Calculated formation energy, elastic constant C33 and bulk modulus of crystals of space group R3

Below are 14 crystals of space group R3 with their formation energy, elastic constant C33 and bulk modulus. Every value comes from a MACE-MPA-0+D3(BJ) calculation in MACE.

| crystal | formation energy (eV/atom) | C33 (GPa) | bulk modulus (GPa) |
|---|---|---|---|
| GaBi3O6 | -1.5332 | 84 | 91.05 |
| ScBi3O6 | -1.9919 | 102 | 97.22 |
| TiZn2GeO6 | -2.1447 | 243 | 171.04 |
| MgZn3Si2Sn2O12 | -2.1671 | 222 | 151.94 |
| ScIn3O6 | -2.2745 | 215 | 162.93 |
| Mg2GeSnO6 | -2.3204 | 294 | 181.68 |
| LuGa3O6 | -2.5012 | 252 | 182.11 |
| Ce2CdSnO6 | -2.5704 | 61 | 81.00 |
| YAlGa2O6 | -2.7313 | 233 | 171.15 |
| Y2GaInO6 | -2.7790 | 192 | 154.59 |
| Al3InO6 | -2.8434 | 345 | 212.01 |
| Sc3Al2Ga2InO12 | -2.9326 | 228 | 176.26 |
| LaSc2BiO6 | -3.1727 | 117 | 114.06 |
| LaSc2GaO6 | -3.2949 | 214 | 156.34 |

The elastic constant C33 ranges from 61 GPa for Ce2CdSnO6 to 345 GPa for Al3InO6. The elastic constant C33 and the bulk modulus tend to rise together: a higher elastic constant C33 usually comes with a higher bulk modulus. The tendency does not hold for TiZn2GeO6 and Sc3Al2Ga2InO12. The elastic constant C33 of TiZn2GeO6 is higher (243 GPa against 228 GPa), but its bulk modulus is lower (171.04 GPa against 176.26 GPa). Averaged over the 3 crystals that contain bismuth, the elastic constant C33 is 101 GPa. For the remaining crystals it is 227 GPa.